## Calculated outward shift of the neighbours, defect formation energy and maximum shift of a host atom for point defects in crystals that contain tellurium

I ran PET-MAD-S 1.6+D3(BJ) calculations in UPET for 17 point defects in crystals that contain tellurium and collected their outward shift of the neighbours, defect formation energy and maximum shift of a host atom in the table below.

```
crystal       crystal structure                                                defect  mean outward shift of neighbours (Å)  defect formation energy (eV)  max. shift of a host atom (Å)
BiSbTe2Se                   R3m           Te vacancy (next to 3 Bi), cell of 34 atoms                                -0.246                          1.77                           0.28
CdHg3Te4                    R3m            Hg vacancy (site 1 of 3), cell of 31 atoms                                -0.288                          1.49                           0.31
MgGaInTe4                   I-4                   Ga-on-In antisite, cell of 35 atoms                                -0.153                          0.18                           0.16
ZnCd2HgTe4                 P3m1                   Cd-on-Zn antisite, cell of 32 atoms                                 0.125                         -0.10                           0.13
Bi2Sb2Te3Se3                R3m            Te vacancy (site 3 of 3), cell of 29 atoms                                -0.209                          1.94                           0.37
InSb3Te3Se3                  P1     Se-on-Sb antisite (site 3 of 3), cell of 30 atoms                                 0.151                          1.19                           0.49
LiInTe2                    P3m1  Te vacancy (next to 1 In and 3 Li), cell of 35 atoms                                -0.142                          1.23                           0.63
Zn2BeTeS2                  Imm2            Zn vacancy (next to 4 S), cell of 29 atoms                                -0.057                          2.80                           0.13
ZnPbTeSe                    R3m                   Te-on-Pb antisite, cell of 28 atoms                                -0.077                          1.63                           0.99
WTeSe                    P6_3mc                   Te-on-Se antisite, cell of 24 atoms                                 0.070                          0.78                           0.07
BiSb3Te5Se                  R3m            Te vacancy (site 4 of 5), cell of 29 atoms                                -0.183                          1.90                           0.32
Cd5HgTe6                   P3m1            Te vacancy (site 1 of 6), cell of 35 atoms                                -0.111                          1.71                           2.03
CsRbTeSe4                    Cm     Te-on-Se antisite (site 2 of 2), cell of 28 atoms                                 0.099                          0.17                           0.13
Sb2Te2S                      P1      Te-on-S antisite (site 1 of 3), cell of 30 atoms                                 0.073                          0.08                           0.19
ZnCdTe2                    P3m1  Te vacancy (next to 1 Cd and 3 Zn), cell of 35 atoms                                -0.228                          3.46                           1.60
Sb4Te3Se3                   P-1  Sb vacancy (next to 2 Se and 4 Te), cell of 29 atoms                                -0.033                          1.26                           0.26
Ga3InTeSe3                   P1     Se-on-Te antisite (site 1 of 2), cell of 32 atoms                                -0.055                         -0.48                           0.07
```

Of all entries, the Se-on-Sb antisite in InSb3Te3Se3 shows the largest outward shift of the neighbours (0.151 Å), while the Hg vacancy in CdHg3Te4 shows the smallest outward shift of the neighbours (-0.288 Å). Defect formation energy and outward shift of the neighbours broadly move in opposite directions. Most crystals with a higher defect formation energy have a smaller outward shift of the neighbours. Not every crystal fits. Compared with the Se-on-Te antisite in Ga3InTeSe3, the Se-on-Sb antisite in InSb3Te3Se3 has a higher defect formation energy (1.19 eV versus -0.48 eV) but a larger outward shift of the neighbours (0.151 Å versus -0.055 Å).

The defects are neutral, and their energies are for atoms exchanged with the pure elements.